The data set covers 7 films that contain titanium. For each of them the work function and density of states near the Fermi level were calculated in GPAW 26.7.0 with revPBE, and the results are listed in the table. The crystal structures used here had already been relaxed with PBEsol before these calculations were run.

| crystal | crystal structure | film | work function (eV) | DOS within 0.2 eV of the Fermi level (states/eV per atom) |
|---|---|---|---|---|
| TiC(001) | rock salt | 12.9 Å | 4.378 | 0.14 |
| Ti3H4Cl2(101) | – | 8 Å, Cl at the surface | 3.625 | 0.40 |
| TiMoN2(10-10) | P-3m1 | 9.8 Å | 3.993 | 0.47 |
| ZrTiSi4(010) | Amm2 | 9.0 Å | 4.242 | 0.49 |
| TiH2(101) | – | 8 Å, H at the surface | 3.939 | 0.51 |
| Ti2SiGe(010) | C2/m | 5.4 Å | 3.929 | 0.83 |
| Ti2CoCuSb2(11-20) | R3m | 4.2 Å | 4.056 | 1.54 |

The densities of states near the Fermi level do not follow the work functions in any clear way across this set.